Results for crystals of space group P4/mmm: formation energy and volume per atom

I ran vdW-DF-cx calculations in SIESTA for 12 crystals of space group P4/mmm, and the table gives their formation energy and volume per atom.

```json
[
  {"crystal": "CaCuO2", "formation energy (eV/atom)": -2.0834, "volume per atom (Å³)": 11.7},
  {"crystal": "TiTaPb2O6", "formation energy (eV/atom)": -2.4742, "volume per atom (Å³)": 12.8},
  {"crystal": "Fe3Ni2", "formation energy (eV/atom)": -0.0205, "volume per atom (Å³)": 10.8},
  {"crystal": "FeNi", "formation energy (eV/atom)": -0.0604, "volume per atom (Å³)": 10.8},
  {"crystal": "Ba2SnPbO6", "formation energy (eV/atom)": -2.1451, "volume per atom (Å³)": 15.3},
  {"crystal": "Ba3ZrSn2O9", "formation energy (eV/atom)": -2.9128, "volume per atom (Å³)": 14.6},
  {"crystal": "SnPbTeSe", "formation energy (eV/atom)": -0.4343, "volume per atom (Å³)": 31.0},
  {"crystal": "GeSnTeSe", "formation energy (eV/atom)": -0.2969, "volume per atom (Å³)": 27.4},
  {"crystal": "ScAlBi2O6", "formation energy (eV/atom)": -2.3852, "volume per atom (Å³)": 11.9},
  {"crystal": "Al3Ni2", "formation energy (eV/atom)": -0.5114, "volume per atom (Å³)": 12.9},
  {"crystal": "SrCaHf2O6", "formation energy (eV/atom)": -3.5486, "volume per atom (Å³)": 13.8},
  {"crystal": "SrCaTa2O6", "formation energy (eV/atom)": -3.0981, "volume per atom (Å³)": 12.9}
]
```

The formation energy does not follow the volume per atom in any clear way here. The mean formation energy is -2.6639 eV/atom for the 7 crystals that contain oxygen and -0.2647 eV/atom for all other crystals in the table.